**Table of minimum direct gaps for crystals of space group R-3 that contain oxygen**

The following table covers 10 crystals of space group R-3 that contain oxygen. The minimum direct gaps given there were calculated in GPAW with PBE0@PBE. Before these calculations, the structures were relaxed with r2SCAN. I should add that the mean atomic mass comes from the formula, not from the calculations.

```
crystal     minimum direct gap (eV)  mean atomic mass (u)
LaSn2BiO6                       3.1                  68.1
LaNbSn2O6                       4.6                  56.5
TaPb2BiO6                       3.6                  90.0
Mg6WTeO12                       6.1                  32.5
TaSn2BiO6                       3.8                  72.3
Ba2TaBiO6                       4.4                  76.1
KSbO3                           5.6                  41.8
Sr2TaBiO6                       4.2                  66.1
ZnSiO3                          6.9                  28.3
Mg6TeSeO12                      5.6                  27.2
```

There is a general tendency for the minimum direct gap to be smaller where the mean atomic mass is higher. This does not hold for Ba2TaBiO6 and LaSn2BiO6. The mean atomic mass of Ba2TaBiO6 is higher, at 76.1 u against 68.1 u, but its minimum direct gap is larger, at 4.4 eV against 3.1 eV. At 6.9 eV, the minimum direct gap of ZnSiO3 is the largest in the table. That of LaSn2BiO6, at 3.1 eV, is the smallest.